For 8 crystals of space group P6_3/mmc that contain oxygen, the minimum direct gaps listed here were obtained from calculations with r2SCANh, carried out in VASP. All structures used here were first relaxed with PBEsol. The column of mean atomic mass is derived from the chemical formulae rather than from the calculations.

```
crystal	minimum direct gap (eV)	mean atomic mass (u)
SiO2	6.85	20.03
GaCuO2	3.26	41.32
AlCuO2	3.67	30.63
ScGaO3	4.57	32.54
TiO2	4.63	26.62
SnO2	3.32	50.24
InCuO2	2.18	52.59
YCuO2	4.01	46.11
```

Crystals with a higher mean atomic mass tend, on the whole, to have a smaller minimum direct gap. The tendency does not hold for ScGaO3 and AlCuO2. With a mean atomic mass of 32.54 u, ScGaO3 lies above AlCuO2 at 30.63 u, yet the minimum direct gap of ScGaO3 is larger, with 4.57 eV against 3.67 eV.